Table of mean nearest-neighbour distance, elastic constant C12 and density: crystals with the fluorite structure

For 8 crystals with the fluorite structure, SIESTA calculations at the optB88-vdW level give the mean nearest-neighbour distance, elastic constant C12 and density shown below. Unlike the other columns, mean atomic mass is taken from the formula rather than calculated.

```
crystal  mean atomic mass (u)  mean nearest-neighbour distance (Å)  C12 (GPa)  density (g/cm³)
ZrS2                       52                                 2.72      54.27            4.185
SrF2                       42                                 2.53      46.05            4.206
CoSi2                      38                                 2.34     130.22            4.864
ZrSe2                      83                                 2.86      48.50            5.722
ZrO2                       41                                 2.22     100.55            6.102
CdF2                       50                                 2.36      63.05            6.137
PbF2                       82                                 2.59      59.39            7.587
HgF2                       80                                 2.43      66.63            8.964
```

The elastic constant C12 is highest for CoSi2, at 130.22 GPa, and lowest for SrF2, at 46.05 GPa. By and large, the crystals with the higher elastic constant C12 are those with the smaller mean nearest-neighbour distance. ZrS2 and SrF2 break the pattern. The elastic constant C12 of ZrS2 is higher (54.27 GPa against 46.05 GPa), but its mean nearest-neighbour distance is larger (2.72 Å against 2.53 Å).